**Calculated formation energy and volume per atom of crystals that contain cobalt**

This section collects formation energy and volume per atom for 7 crystals that contain cobalt. The values are results of PBEsol calculations carried out with VASP.

```
crystal	structure	formation energy (eV/atom)	volume per atom (Å³)
CoCu	C2	0.148	10.876
Co4AsC2Cl	P-6m2	0.084	10.570
Co2PtRh	R-3m	0.043	12.684
Li6CoAs2	P-62m	-0.217	14.341
Co5CuSe8	F-43m	-0.351	16.618
CoWMo2Si8	Immm	-0.424	12.978
Hf5CoSn3	P6_3/mcm	-0.473	19.768
```

The largest volume per atom in the table belongs to Hf5CoSn3, at 19.768 Å³, and the smallest to Co4AsC2Cl, at 10.570 Å³. The formation energy and the volume per atom tend to move in opposite directions: a higher formation energy usually comes with a smaller volume per atom. An exception is found in CoCu and Co4AsC2Cl. The formation energy is 0.148 eV/atom for CoCu and 0.084 eV/atom for Co4AsC2Cl, so CoCu has the higher formation energy, while its volume per atom, 10.876 Å³, is larger than that of Co4AsC2Cl, 10.570 Å³.